This section reports calculated mean nearest-neighbour distance and maximum atomic spin moment for 17 crystals of space group P3m1. All values come from PBE+D3(BJ) calculations carried out in GPAW.

| crystal | mean nearest-neighbour distance (Å) | max. spin moment of an atom (μB) |
|---|---|---|
| VSnS4 | 2.4701 | 1.066 |
| VSnTe4 | 2.8285 | 1.582 |
| V2Pt3Se9S | 2.5011 | 1.407 |
| ZrVSe2S2 | 2.5014 | 1.125 |
| Ti2ReWS8 | 2.4065 | 0.420 |
| VWTe2SeS | 2.5307 | 0.747 |
| VSnSe4 | 2.6099 | 1.271 |
| HfTaVS6 | 2.4574 | 1.065 |
| VSn2Se3S3 | 2.5708 | 1.207 |
| VW2MoSe8 | 2.5181 | 0.799 |
| VPbSe3S | 2.6232 | 1.324 |
| Ti3VSe3S5 | 2.4382 | 0.799 |
| VReSeS3 | 2.3854 | 0.524 |
| VW3Te4S4 | 2.5043 | 0.627 |
| VMoTe2Se2 | 2.5683 | 0.779 |
| TiAlO3 | 1.8594 | 0.723 |
| V2Pt2TeS7 | 2.4231 | 0.575 |

The largest maximum atomic spin moment in the table belongs to VSnTe4 (1.582 μB). The smallest maximum atomic spin moment belongs to Ti2ReWS8 (0.420 μB). On balance, a larger maximum atomic spin moment goes with a larger mean nearest-neighbour distance in this set. An exception is VSnS4 compared with VWTe2SeS: although the maximum atomic spin moment of VSnS4 is larger (1.066 μB against 0.747 μB), its mean nearest-neighbour distance is smaller (2.4701 Å against 2.5307 Å).